# Calculated bulk modulus, lattice parameter a and Fermi velocity of crystals with the fcc structure

Calculations with WC in GPAW provide the bulk modulus, lattice parameter a and Fermi velocity of the 11 crystals with the fcc structure shown in the table below.

```
crystal  bulk modulus (GPa)  a (Å)  mean Fermi velocity (×10⁵ m/s)
Ti                    116.9   4.05                           3.563
Zr                     96.1   4.47                           5.052
Co                    239.4   3.48                           3.737
Rh                    285.8   3.80                           6.037
Li                     13.4   4.35                           7.996
Ni                    227.8   3.47                           2.878
Sc                     54.2   4.55                           2.682
Hf                    109.7   4.43                           4.687
Pd                    200.2   3.89                           2.910
Ru                    333.4   3.78                           6.969
Pt                    275.9   3.93                           4.211
```

The table offers no clear connection between the Fermi velocity of a crystal and its bulk modulus. Li stands at the upper end of the range, with a Fermi velocity of 7.996 ×10⁵ m/s, and Sc at the lower end, with 2.682 ×10⁵ m/s.